Mean nearest-neighbour distance, ionisation energy and electron affinity of films with (001) faces

The following table covers 7 films with (001) faces and gives their mean nearest-neighbour distance, ionisation energy and electron affinity as calculated with PBEsol in Quantum ESPRESSO.

```
crystal        crystal structure                     film  mean nearest-neighbour distance (Å)  ionisation energy (eV)  electron affinity (eV)
TiO2(001)                      –    7 Å, O at the surface                                1.925                   6.242                     4.7
ZnSiO3(001)                 C2/m                    5.5 Å                                1.770                   7.117                     4.6
AgCl(001)              rock salt                   10.9 Å                                2.693                   5.452                     4.5
Li2TiF6(001)            P4_2/mnm                    4.5 Å                                1.877                   8.415                     3.6
MgZnO2(001)                    –  11 Å, Zn at the surface                                2.105                   4.550                     3.1
CaTiO3(001)                 Pnma                    5.3 Å                                1.931                   6.069                     3.0
BaSrPdO3(001)                  –  13 Å, Ba at the surface                                2.201                   2.143                     2.0
```

In general, where the mean nearest-neighbour distance is larger, the ionisation energy is lower. The trend fails for AgCl(001) against MgZnO2(001): AgCl(001) leads in mean nearest-neighbour distance (2.693 Å against 2.105 Å), but its ionisation energy is higher (5.452 eV against 4.550 eV). At 2.693 Å, the mean nearest-neighbour distance of AgCl(001) is the largest in the set. ZnSiO3(001) has the smallest, 1.770 Å.